The table lists the Fermi velocities of 8 crystals of three elements, calculated with LDA in PySCF 2.15.1. The geometries come from an earlier relaxation with PBE. The mean atomic mass is not a result of the calculations but follows directly from the formula.

| crystal | mean Fermi velocity (×10⁵ m/s) | mean atomic mass (u) |
|---|---|---|
| Eu2HgBi (Heusler) | 4.82 | 178 |
| TaPbSe2 (P-6m2) | 4.88 | 137 |
| GeSn2Pb (P3m1) | 4.09 | 129 |
| Ta2SiGe (Pmmm) | 8.28 | 116 |
| LaAuO2 (P-6m2) | 3.24 | 92 |
| CdHgO2 (P4/mmm) | 3.58 | 86 |
| SiSn2C (P3m1) | 3.68 | 69 |
| TiNbN2 (P-6m2) | 2.46 | 42 |

The mean atomic mass and the Fermi velocity mostly rise together: crystals with a higher mean atomic mass usually show a higher Fermi velocity. Eu2HgBi and Ta2SiGe go against this tendency: Eu2HgBi has the higher mean atomic mass of the two (178 u against 116 u), yet its Fermi velocity, 4.82 ×10⁵ m/s, is lower than that of Ta2SiGe, 8.28 ×10⁵ m/s. Of the crystals in the table, Ta2SiGe has the highest Fermi velocity, 8.28 ×10⁵ m/s, and TiNbN2 the lowest Fermi velocity, 2.46 ×10⁵ m/s.